For 10 lithium interstitials in crystals that contain oxygen I ran PBEsol calculations in the unnamed code to get the maximum shift of a host atom, defect formation energy and maximum gap near the Fermi level. The values are in the table.

| crystal | crystal structure | defect | max. shift of a host atom (Å) | defect formation energy (eV) | max. gap near the Fermi level (eV) |
|---|---|---|---|---|---|
| SrSO3 | P2_1/m | Li interstitial, cell of 31 atoms | 0.254 | 1.49 | 4.2 |
| ZrHfGe2O8 | I-4 | Li interstitial, cell of 25 atoms | 0.184 | 1.31 | 4.0 |
| La5YO9 | Cm | Li interstitial, cell of 31 atoms | 0.236 | 1.84 | 3.2 |
| Na7Al3O8 | P-1 | Li interstitial, cell of 37 atoms | 1.433 | 0.94 | 2.8 |
| ScAlBi2O6 | R3 | Li interstitial, cell of 41 atoms | 0.449 | 1.20 | 2.7 |
| Mg5ZnO6 | Cm | Li interstitial, cell of 37 atoms | 0.189 | 1.63 | 2.6 |
| SrZrTeO6 | P312 | Li interstitial, cell of 28 atoms | 0.111 | -1.53 | 2.5 |
| Ge2N2O | Cmc2_1 | Li interstitial, cell of 31 atoms | 0.273 | -0.61 | 2.5 |
| Cr2O3 | R-3c | Li interstitial, cell of 41 atoms | 0.168 | -0.20 | 1.3 |
| LaGaSe2O | Pca2_1 | Li interstitial, cell of 41 atoms | 0.414 | -0.47 | 0.9 |

Crystals with a larger maximum gap near the Fermi level mostly have a higher defect formation energy as well, though not in every case. I note the Li interstitial in SrSO3 as an exception. Against the Li interstitial in La5YO9, it has the larger maximum gap near the Fermi level (4.2 eV against 3.2 eV), while its defect formation energy is lower (1.49 eV against 1.84 eV). The same kind of break shows up for the Li interstitial in ZrHfGe2O8 and the Li interstitial in Mg5ZnO6. With 4.0 eV, the Li interstitial in ZrHfGe2O8 has a larger maximum gap near the Fermi level than the Li interstitial in Mg5ZnO6 with 2.6 eV, but the Li interstitial in ZrHfGe2O8 ends up with the lower defect formation energy, 1.31 eV versus 1.63 eV. I get the smallest maximum gap near the Fermi level for the Li interstitial in LaGaSe2O (0.9 eV) and the largest maximum gap near the Fermi level for the Li interstitial in SrSO3 (4.2 eV).